**Transverse speed of sound, bulk modulus and shear modulus computed for crystals that contain hafnium**

Calculations with SevenNet-0 in SevenNet yielded the transverse speed of sound, bulk modulus and shear modulus of 10 crystals that contain hafnium, which are listed below.

| crystal | transverse speed of sound (km/s) | bulk modulus (GPa) | shear modulus (GPa) |
|---|---|---|---|
| Hf2Sn2SeS7 (Cm) | 1.84 | 34.53 | 17.33 |
| ZrHfSnS6 (P3m1) | 2.07 | 88.80 | 21.72 |
| Zr2HfNbO8 (C222) | 2.08 | 154.50 | 24.05 |
| HfSiGeSnO8 (P2) | 3.62 | 210.92 | 90.65 |
| HfWO5 (C2/m) | 3.00 | 187.57 | 65.28 |
| ZrHfS3O (Amm2) | 2.76 | 96.42 | 40.55 |
| SrCaHf2O6 (Amm2) | 2.99 | 126.94 | 65.08 |
| Hf2PC (P-3m1) | 2.60 | 164.91 | 73.54 |
| Zr3HfMn8 (P3m1) | 1.49 | 165.01 | 19.14 |
| SrHf2SnO6 (P4/mmm) | 3.29 | 170.78 | 83.58 |

In general, a higher shear modulus is accompanied by a higher transverse speed of sound. One departure from the trend involves Hf2PC and SrCaHf2O6: Hf2PC has the higher shear modulus of the two (73.54 GPa versus 65.08 GPa) but the lower transverse speed of sound (2.60 km/s versus 2.99 km/s). The highest shear modulus in the table is that of HfSiGeSnO8, at 90.65 GPa, whereas Hf2Sn2SeS7, at 17.33 GPa, has the lowest. Averaged over the 4 crystals that contain zirconium, the shear modulus is 26.36 GPa, and over the others 65.91 GPa.

The present calculations give no indication of whether every crystal considered can be synthesised. Some exist only as hypothetical structures.